# Mean nearest-neighbour distance and band gap for films that contain scandium

We start from a table of 13 films that contain scandium. For each one it gives the mean nearest-neighbour distance and band gap, as calculated with PBE in VASP 6.6.1.

```
crystal	crystal structure	film	mean nearest-neighbour distance (Å)	band gap (eV)
ScAl2Ga3N6(10-10)	P31m	4.9 Å	1.866	1.649
ScCuTe2(11-20)	P3m1	4.2 Å	2.633	1.090
YSc2In2N5(010)	Imm2	4.7 Å	2.232	1.308
ScAlO3(11-20)	R3c	10.2 Å	1.903	3.848
ScNbO4(001)	I4_1/a	10.6 Å	1.922	3.282
ScGaO3(11-20)	R3c	7.8 Å	1.936	2.694
YSc2N3(010)	Immm	4.7 Å	2.172	0.530
ScAg2(001)	I4/mmm	4.5 Å	2.966	0.000
Lu2Sc2BiSb2P(11-20)	–	9 Å, P at the surface	2.739	0.170
YScInN3(010)	Imm2	9.5 Å	2.279	1.267
ScP(001)	–	11 Å, Sc at the surface	2.619	0.000
Sc3InN4(010)	P2_1/m	4.9 Å	2.104	0.460
ScCuS2(11-20)	P3m1	9.4 Å	2.330	1.069
```

Here the mean nearest-neighbour distance and the band gap tend to move in opposite directions. Not every pair follows this. Although ScCuTe2(11-20) has a larger mean nearest-neighbour distance than Sc3InN4(010) (2.633 Å against 2.104 Å), its band gap is larger (1.090 eV against 0.460 eV).

Of the crystals in the table, ScAg2(001) has the largest mean nearest-neighbour distance, 2.966 Å, and ScAl2Ga3N6(10-10) the smallest, 1.866 Å. ScAl2Ga3N6(10-10) and ScAlO3(11-20) have nearly the same mean nearest-neighbour distance (1.866 Å and 1.903 Å), but clearly different band gaps (1.649 eV and 3.848 eV).